**Calculated band gap, volume per atom and density of states near the Fermi level of crystals that contain bromine**

Calculations with LDA in GPAW have now been completed for 12 crystals that contain bromine, and the table presents the resulting band gap, volume per atom and density of states near the Fermi level. The mean atomic mass is included for reference. It is obtained from the formula and does not depend on the calculations.

```
crystal,band gap (eV),volume per atom (Å³),mean atomic mass (u),DOS within 0.2 eV of the Fermi level (states/eV per atom)
Mg2PbAsBr3 (P4/mmm),0.00,26.06,81.5,0.14
Zn2PBr (P-6m2),0.00,20.73,60.4,0.15
NbSbBr (P3m1),0.00,22.70,98.2,0.66
TaAsBr (P-6m2),0.00,20.01,111.9,0.52
Mg2PbBiBr3 (P4/mmm),0.00,29.01,100.6,0.15
Mg2PbSbBr3 (P4/mmm),0.00,28.07,88.2,0.14
Cu2BrN (C2),0.00,15.29,55.3,0.54
Mg2PbPBr3 (P4/mmm),0.00,25.26,75.2,0.13
NbPBr (P3m1),0.00,19.41,67.9,0.84
LiAlPBr (R3m),0.00,22.80,36.2,0.32
Cu2AsBr (R3m),0.00,19.19,70.5,0.35
Mg2SnPBr3 (P4/mmm),0.00,24.22,62.6,0.15
```

The volume per atom ranges from 15.29 Å³ for Cu2BrN to 29.01 Å³ for Mg2PbBiBr3. A higher density of states near the Fermi level is, for the most part, accompanied by a smaller volume per atom.

The comparison of NbSbBr with Cu2AsBr runs against this tendency. Although the density of states near the Fermi level of NbSbBr is higher, at 0.66 states/eV per atom compared with 0.35 states/eV per atom, its volume per atom of 22.70 Å³ is larger than the 19.19 Å³ of Cu2AsBr. A similar departure is observed when Mg2PbBiBr3 is compared with Mg2PbPBr3. The density of states near the Fermi level is higher for Mg2PbBiBr3 (0.15 states/eV per atom) than for Mg2PbPBr3 (0.13 states/eV per atom), whereas the volume per atom of Mg2PbBiBr3 (29.01 Å³) is larger than that of Mg2PbPBr3 (25.26 Å³). A distinction can be drawn between the 4 crystals that contain lead, with a mean volume per atom of 27.10 Å³, and the rest, with 20.54 Å³. Along Mg2PbPBr3 25.26 Å³, Mg2PbAsBr3 26.06 Å³, Mg2PbSbBr3 28.07 Å³, Mg2PbBiBr3 29.01 Å³, where a single element descends its group, each step brings an increase in the volume per atom.